# Reading a table of maximum atomic spin moment and gap between filled and empty levels for point defects in crystals that contain nitrogen

We calculated the maximum atomic spin moment and gap between filled and empty levels of 8 point defects in crystals that contain nitrogen with PBE, running the calculations in CP2K 2026.2. The table gathers the results. The geometry of each crystal comes from an earlier relaxation with r2SCAN, a separate method.

```
crystal     crystal structure                                      defect  max. spin moment of an atom (μB)  gap between filled and empty levels (eV)
Ge3N4                    P31c  Ge vacancy (site 2 of 2), cell of 27 atoms                             0.940                                      0.00
AlIn5N6                  P3m1  In vacancy (site 1 of 5), cell of 35 atoms                             0.852                                      0.00
Zr3N4                   I-43d                Zr vacancy, cell of 27 atoms                             0.601                                      0.04
AlIn2N3                  P3m1                Al vacancy, cell of 23 atoms                             0.891                                      0.20
Mg2SiGeN4                  Pc                   O-doped, cell of 32 atoms                             0.662                                      0.25
ScInN2                   P3m1                   C-doped, cell of 36 atoms                             0.642                                      0.40
Sc2GaIn2N5                 Cm            N interstitial, cell of 31 atoms                             0.385                                      0.48
NaNO2                    Imm2                                       25% C                             0.545                                      0.90
```

As a rough rule, crystals with a larger maximum atomic spin moment tend to have a smaller gap between filled and empty levels. The trend breaks for O-doped Mg2SiGeN4 and the Zr vacancy in Zr3N4: O-doped Mg2SiGeN4 has a larger maximum atomic spin moment (0.662 μB, against 0.601 μB for the Zr vacancy in Zr3N4), but the gap between filled and empty levels of O-doped Mg2SiGeN4 is larger, at 0.25 eV against 0.04 eV. Start by finding the ends of the range. The Ge vacancy in Ge3N4 has the largest maximum atomic spin moment in the table, 0.940 μB, and the N interstitial in Sc2GaIn2N5 has the smallest maximum atomic spin moment, 0.385 μB.